Crystals of space group P4/mmm: calculated effective electron mass and formation energy

For 9 crystals of space group P4/mmm, the table gives the effective electron mass and formation energy as we calculate them with PBEsol, using GPAW 26.7.0. The mean atomic mass does not come from the calculations: it follows from the formula.

| crystal | electron mass (mₑ) | mean atomic mass (u) | formation energy (eV/atom) |
|---|---|---|---|
| CsKICl | 0.41 | 84 | -1.760 |
| RbKZn2F6 | 0.43 | 37 | -2.542 |
| Al2InF9 | 0.64 | 28 | -3.064 |
| CsNaF2 | 0.52 | 48 | -2.453 |
| SrAg4Se2I2 | 0.51 | 103 | -0.544 |
| TlPbI2Br | 0.14 | 149 | -0.697 |
| Rb2CdPbBr6 | 0.32 | 97 | -1.328 |
| Li6BiSb | 0.34 | 47 | -0.606 |
| Mg2ZrTiO6 | 0.28 | 28 | -2.553 |

We see mean atomic mass and formation energy move together in most rows: a crystal with a higher mean atomic mass usually has a higher formation energy. CsKICl and Li6BiSb go against this tendency: CsKICl has the higher mean atomic mass (84 u against 47 u), yet its formation energy is lower, -1.760 eV/atom against -0.606 eV/atom. SrAg4Se2I2 has the highest formation energy in the table, -0.544 eV/atom, and Al2InF9 has the lowest formation energy, -3.064 eV/atom.